**Results for crystals of space group P-43m that contain tellurium: effective electron mass and lattice parameter a**

For 13 crystals of space group P-43m that contain tellurium, the effective electron mass and lattice parameter a were calculated with PBEsol, using VASP, and are collected in the table.

\begin{tabular}{lrr}
\hline
crystal & electron mass (mₑ) & a (Å) \\
\hline
Mg3CdTe4 & 0.1 & 6.4531 \\
CaLi3GaTe4 & 0.2 & 6.4008 \\
Zn4Te3S & 0.1 & 5.8936 \\
SrLi3GaTe4 & 0.3 & 6.5148 \\
Na3VTe4 & 2.5 & 7.5075 \\
BaLi3GaTe4 & 0.4 & 6.6438 \\
Rb3KNa4Te4 & 0.3 & 7.8831 \\
MgZn3Te4 & 0.1 & 6.1630 \\
Mg3Ag2Te4 & 0.1 & 6.4788 \\
MgCd3Te4 & 0.1 & 6.4794 \\
Cd4TeS3 & 0.1 & 5.9976 \\
Na2Zn3Te4 & 0.1 & 6.4370 \\
Cd4Te3S & 0.1 & 6.3266 \\
\hline
\end{tabular}

At the top of the range in lattice parameter a stands Rb3KNa4Te4 with 7.8831 Å. At the bottom stands Zn4Te3S with 5.8936 Å. Crystals with a larger effective electron mass mostly have a larger lattice parameter a as well. An exception is seen for CaLi3GaTe4 and MgCd3Te4: CaLi3GaTe4 has the larger effective electron mass of the two (0.2 mₑ against 0.1 mₑ), yet its lattice parameter a is smaller (6.4008 Å against 6.4794 Å).

Calculations of this kind leave open whether all of these crystals can be made, and some of them exist only on paper.